Calculated densities are tabulated for 13 crystals of space group Pm-3n. Calculations were done with PBEsol in the unnamed plane-wave code. No calculation was needed for the mean atomic mass, which follows directly from the formula.

```json
[
  {"crystal": "Na", "density (g/cm³)": 1.04, "mean atomic mass (u)": 23},
  {"crystal": "NaCl3", "density (g/cm³)": 2.73, "mean atomic mass (u)": 32},
  {"crystal": "InP", "density (g/cm³)": 3.83, "mean atomic mass (u)": 73},
  {"crystal": "SrB3C3", "density (g/cm³)": 4.56, "mean atomic mass (u)": 22},
  {"crystal": "Ga", "density (g/cm³)": 6.38, "mean atomic mass (u)": 70},
  {"crystal": "V", "density (g/cm³)": 6.40, "mean atomic mass (u)": 51},
  {"crystal": "Nb3Sn", "density (g/cm³)": 9.08, "mean atomic mass (u)": 99},
  {"crystal": "Mo3Si", "density (g/cm³)": 9.13, "mean atomic mass (u)": 79},
  {"crystal": "Ni", "density (g/cm³)": 9.21, "mean atomic mass (u)": 59},
  {"crystal": "Mo", "density (g/cm³)": 10.24, "mean atomic mass (u)": 96},
  {"crystal": "Nb3Tl", "density (g/cm³)": 10.89, "mean atomic mass (u)": 121},
  {"crystal": "Tl", "density (g/cm³)": 11.68, "mean atomic mass (u)": 204},
  {"crystal": "Mo3Os", "density (g/cm³)": 13.15, "mean atomic mass (u)": 120}
]
```

A higher density mostly goes with a higher mean atomic mass here. Compare V (density 6.40 g/cm³, mean atomic mass 51 u) with InP (density 3.83 g/cm³, mean atomic mass 73 u). V has the higher density, yet the lower mean atomic mass. InP is less dense than V, although its atoms are heavier. This is explained by the room they take up: the volume per atom is 31.64 Å³ for InP against 13.21 Å³ for V. Density is mean atomic mass divided by volume per atom. A mean density of 10.84 g/cm³ is found for the 3 crystals that contain molybdenum, against 6.58 g/cm³ for the rest. The density ranges from 1.04 g/cm³ for Na to 13.15 g/cm³ for Mo3Os.